Using Quantum ESPRESSO at the LDA level, we calculated the effective electron mass and band gap of 8 crystals that contain barium. The values are listed below. The geometries come from an earlier relaxation with r2SCAN. No calculation was needed for the mean atomic mass, which is obtained from the formula.

| crystal | electron mass (mₑ) | mean atomic mass (u) | band gap (eV) |
|---|---|---|---|
| BaCu2S2 (I4/mmm) | 0.20 | 65.7 | 0.4 |
| Ba2TiPbO6 (P4/mmm) | 0.29 | 62.6 | 0.7 |
| BaZr2PbO6 (Pmm2) | 0.68 | 62.3 | 3.3 |
| Ba4ClF7 (Pm) | 0.48 | 59.8 | 5.6 |
| Ba2HfTiO6 (P4mm) | 0.65 | 59.7 | 2.4 |
| Ba2TiSnO6 (P4/mmm) | 0.39 | 53.7 | 2.4 |
| Ba2ZrTiO6 (P4/mmm) | 0.59 | 51.0 | 2.2 |
| Ba2H3NO6 (P-62m) | 3.42 | 32.3 | 2.7 |

- The effective electron mass and the band gap broadly move together. A crystal with a larger effective electron mass will usually have a larger band gap, though not always.
- The trend does not hold everywhere. Compare Ba2HfTiO6 and Ba4ClF7, with an effective electron mass of 0.65 mₑ and 0.48 mₑ respectively. Although Ba2HfTiO6 has the larger effective electron mass, its band gap of 2.4 eV is smaller than the 5.6 eV found for Ba4ClF7.
- Of the crystals in the table, Ba4ClF7 has the largest band gap (5.6 eV) and BaCu2S2 the smallest band gap (0.4 eV).

Band gaps calculated with LDA are usually smaller than measured ones.